I calculated the minimum direct gaps of 15 crystals that contain iodine with LDA in GPAW, and the results are in the table below. The structures used here come from an earlier relaxation with PBE, not with the method used for these values. The mean atomic mass column does not come from the calculations but from the chemical formula.

\begin{tabular}{lrrr}
\hline
crystal & structure & minimum direct gap (eV) & mean atomic mass (u) \\
\hline
CsBaI2Cl & P4/mmm & 3.55 & 111.9 \\
RbI & rock salt & 3.32 & 106.2 \\
CsMgI3 & P6\_3/mmc & 3.01 & 107.6 \\
BaI2 & P-62m & 2.88 & 130.4 \\
CsPbICl2 & Pmmm & 2.71 & 107.6 \\
CsPbIBr2 & Pmmm & 2.40 & 125.4 \\
Cs2Pb2I3Cl3 & P-4m2 & 1.70 & 116.7 \\
Cs3Sb2I9 & P-3m1 & 1.51 & 127.5 \\
CsPbI3 & I4/mcm & 1.45 & 144.2 \\
CsPbI2Cl & P4/mmm & 1.38 & 125.9 \\
Cs2Au2I3Cl3 & Fmm2 & 1.06 & 114.7 \\
CsAuI3 & I4/mmm & 0.77 & 142.1 \\
CsRbSn2I6 & P4/mmm & 0.45 & 121.7 \\
InCuPI & I2\_12\_12\_1 & 0.19 & 84.1 \\
NaSnIBr2 & P4/mmm & 0.18 & 85.7 \\
\hline
\end{tabular}

The minimum direct gap ranges from 0.18 eV for NaSnIBr2 to 3.55 eV for CsBaI2Cl. I don't see a clear connection between the minimum direct gap and the mean atomic mass in these results.